### Crystals that contain hafnium: band gap, effective electron mass and formation energy

The data cover 6 crystals that contain hafnium. Their band gap, effective electron mass and formation energy were computed in GPAW at the LDA level. The mean atomic mass was taken from the formula, not from the calculations.

```
crystal,structure,band gap (eV),electron mass (mₑ),mean atomic mass (u),formation energy (eV/atom)
Ba4Zr3HfO12,Im-3m,3.2,0.5,59.7,-3.691
HfSiC2,P6_3mc,0.9,0.5,57.6,-0.005
BaCaHf2O6,P4/mmm,3.5,0.5,63.0,-3.627
Hf3Ge3N8,C2,1.6,0.6,61.8,-0.981
HfPtSe2S2,Pm,0.3,0.5,99.3,-0.926
HfSiN2O,Cc,3.6,0.6,50.1,-2.076
```

The largest band gap in the table belongs to HfSiN2O, at 3.6 eV. The smallest belongs to HfPtSe2S2, at 0.3 eV. Crystals with a higher formation energy mostly have a smaller band gap. This is a tendency, and exceptions occur. HfSiN2O and Ba4Zr3HfO12 form an exception. The formation energy of HfSiN2O is -2.076 eV/atom, against -3.691 eV/atom for Ba4Zr3HfO12. The band gap of HfSiN2O is 3.6 eV, which is larger than the 3.2 eV of Ba4Zr3HfO12. Among the crystals, 3 contain oxygen. Their mean band gap is 3.4 eV, against 0.9 eV for the rest.